Results for films that contain zinc: ionisation energy, electron affinity and minimum direct gap

The table lists the ionisation energy, electron affinity and minimum direct gap of 11 films that contain zinc, as calculated with PBE in VASP. The structures entering these calculations were taken from an earlier relaxation with PBEsol.

```
crystal          crystal structure                     film  ionisation energy (eV)  electron affinity (eV)  minimum direct gap (eV)
SrZnNF(100)                 P4/nmm                    3.7 Å                    2.99                   2.110                     0.88
BaZn2As2(101)                    –  12 Å, As at the surface                    4.39                   3.993                     0.49
MgZnO2(11-20)                 R-3m                    9.0 Å                    4.78                   3.639                     1.15
ZnSiN2(11-20)                 P3m1                    9.1 Å                    5.10                   4.005                     1.09
ZnSe2(110)                    Pa-3                    4.4 Å                    5.24                   4.220                     1.22
ZnSiP2(11-20)                  R3m                    7.5 Å                    5.30                   4.758                     0.89
ZnHg4Se5(11-20)                R3m                    6.4 Å                    5.32                   4.446                     0.88
MgZn3O4(11-20)                 R3m                    6.4 Å                    5.69                   3.992                     1.70
ZnCdSe2(010)                    Cm                    6.2 Å                    5.78                   3.813                     1.97
ZnSiS3(010)                     Cc                   11.1 Å                    6.01                   4.230                     2.12
MgZn4S5(100)                   I-4                   12.8 Å                    6.02                   4.307                     1.72
```

On the whole, a larger minimum direct gap goes together with a higher ionisation energy in this table. One exception concerns MgZnO2(11-20) and ZnHg4Se5(11-20). The minimum direct gap is larger for MgZnO2(11-20) (1.15 eV) than for ZnHg4Se5(11-20) (0.88 eV), while the ionisation energy of MgZnO2(11-20), at 4.78 eV, is lower than that of ZnHg4Se5(11-20), at 5.32 eV.